**Crystals with the cubic Laves structure that contain hafnium: minimum optical phonon frequency and formation energy**

Below are minimum optical phonon frequency and formation energy of 9 crystals with the cubic Laves structure that contain hafnium, calculated with PBEsol using VASP. Only the mean atomic mass is not calculated. It is fixed by the formula.

```
crystal  min. optical phonon at Γ (cm⁻¹)  mean atomic mass (u)  formation energy (eV/atom)
Mg2Hf                                 60                 75.70                       0.273
HfV2                                 -37                 93.46                       0.028
HfFe2                                148                 96.73                      -0.374
HfNi2                                 88                 98.63                      -0.507
HfCo2                                109                 98.79                      -0.413
HfZn2                                 91                103.08                      -0.234
HfMo2                                141                123.46                      -0.167
HfW2                                 132                182.06                      -0.160
HfIr2                                -89                187.64                      -0.664
```

The highest minimum optical phonon frequency in the table belongs to HfFe2, at 148 cm⁻¹, and the lowest to HfIr2, at -89 cm⁻¹. Across these crystals, knowing the mean atomic mass says little about the minimum optical phonon frequency.

A negative phonon frequency in this table marks an imaginary mode, and such a mode shows that the structure is not stable in this form.